**Comparison of crystals of space group C2/m by effective electron mass, band gap and effective hole mass**

We calculate effective electron mass, band gap and effective hole mass for 8 crystals of space group C2/m with LDA, using VASP 6.6.1, and list them below. Mean atomic masses come from the chemical formulas, not from the calculations.

```
crystal     mean atomic mass (u)  electron mass (mₑ)  band gap (eV)  hole mass (mₑ)
Al2O3                         20                0.39           4.77             3.9
TiO2                          27                1.94           2.81             3.8
Si3SnO8                       28                0.40           3.59             1.3
Nb2O5                         38                0.53           1.89             2.0
YScInN3                       48                0.29           0.89             0.4
Y6ScInN8                      50                0.26           0.40             0.5
Li3Hg2SbO6                    53                0.31           0.66             1.2
La2AlGaS6                     57                0.43           0.61             0.5
```

At the top in band gap stands Al2O3 with 4.77 eV, at the bottom Y6ScInN8 with 0.40 eV. A larger band gap mostly comes with a lower mean atomic mass. Exceptions exist, among them Si3SnO8 and TiO2. The band gap of Si3SnO8 is larger (3.59 eV versus 2.81 eV), while its mean atomic mass is higher (28 u versus 27 u). The 5 crystals that contain oxygen have a mean band gap of 2.74 eV, the rest 0.63 eV.